# Computed change in volume per atom, distance to the site's neighbours, maximum gap near the Fermi level and maximum atomic spin moment for a set of point defects in crystals that contain zinc

Every value in the table below is a calculated one: the unnamed code was used with r2SCAN to obtain the change in volume per atom, distance to the site's neighbours, maximum gap near the Fermi level and maximum atomic spin moment of 7 point defects in crystals that contain zinc.

<table>
<tr><th>crystal</th><th>crystal structure</th><th>defect</th><th>change in volume (%)</th><th>mean distance to neighbours (Å)</th><th>max. gap near the Fermi level (eV)</th><th>max. spin moment of an atom (μB)</th></tr>
<tr><td>Mg2ZnCd3O6</td><td>Cm</td><td>Ni-doped, cell of 24 atoms</td><td>-3.13</td><td>1.963</td><td>0.344</td><td>1.560</td></tr>
<tr><td>CaZnO2</td><td>P3m1</td><td>Cu-doped, cell of 48 atoms</td><td>-1.81</td><td>2.024</td><td>0.907</td><td>0.621</td></tr>
<tr><td>ZnCdSi2P4</td><td>I-4</td><td>Au-doped, cell of 40 atoms</td><td>-0.77</td><td>2.427</td><td>1.222</td><td>0.146</td></tr>
<tr><td>ZnS</td><td>P6_3mc</td><td>Ru-doped, cell of 48 atoms</td><td>0.07</td><td>2.339</td><td>0.531</td><td>1.310</td></tr>
<tr><td>Mg2ZnO3</td><td>P-3m1</td><td>4.17% N</td><td>0.29</td><td>2.075</td><td>1.689</td><td>0.506</td></tr>
<tr><td>ZnCdO2</td><td>Cm</td><td>11.1% Mn, +3% biaxial strain in the (10-10) plane</td><td>0.40</td><td>2.070</td><td>0.284</td><td>3.902</td></tr>
<tr><td>ZnCr2O4</td><td>I4_1/amd</td><td>P-doped, cell of 28 atoms</td><td>3.84</td><td>2.247</td><td>0.932</td><td>2.450</td></tr>
</table>

As a rule, though not without exceptions, the crystals whose maximum gap near the Fermi level is larger have a smaller maximum atomic spin moment. Not every pair follows this pattern. Compare P-doped ZnCr2O4 and Ru-doped ZnS: P-doped ZnCr2O4 has the larger maximum gap near the Fermi level, 0.932 eV to 0.531 eV, and still its maximum atomic spin moment, 2.450 μB, is larger than the 1.310 μB of Ru-doped ZnS. The maximum gap near the Fermi level ranges from 0.284 eV for ZnCdO2 with 11.1% Mn up to 1.689 eV for Mg2ZnO3 with 4.17% N.